# Crystals of four elements: density and volume per atom

Here are 8 crystals of four elements with their density and volume per atom. The values were calculated with PBE, using SIESTA 5.4.2. Calculations of this sort don't establish that each crystal can be made, and some of them exist only on paper.

```
crystal      structure  density (g/cm³)  volume per atom (Å³)
Ca2ScTaO6         Pmm2            4.985                 13.39
Ni3PtSi2Ge2         Pm            8.545                 13.91
CaMgHf2P4       P4/mmm            5.825                 19.43
Ti2Cr6CN3           C2            6.088                 10.50
Li4Cd2SnPb        R-3m            6.152                 19.52
Mg3Zn2CdTe6         Pm            4.549                 32.91
La2Si3N4O3     P-42_1m            4.853                 13.29
CuAuSnBi          Pmm2           10.506                 23.24
```

If you sort the crystals by density, the volume per atom jumps around without any clear trend. Density is the mean atomic mass divided by the volume per atom. With mass in u and volume in Å³, multiply by 1.6605 to get g/cm³. CuAuSnBi has the highest density in the table, at 10.506 g/cm³. The lowest density belongs to Mg3Zn2CdTe6, at 4.549 g/cm³. Ti2Cr6CN3 and Li4Cd2SnPb have nearly the same density (6.088 g/cm³ and 6.152 g/cm³), but their volume per atom differs clearly: 10.50 Å³ against 19.52 Å³.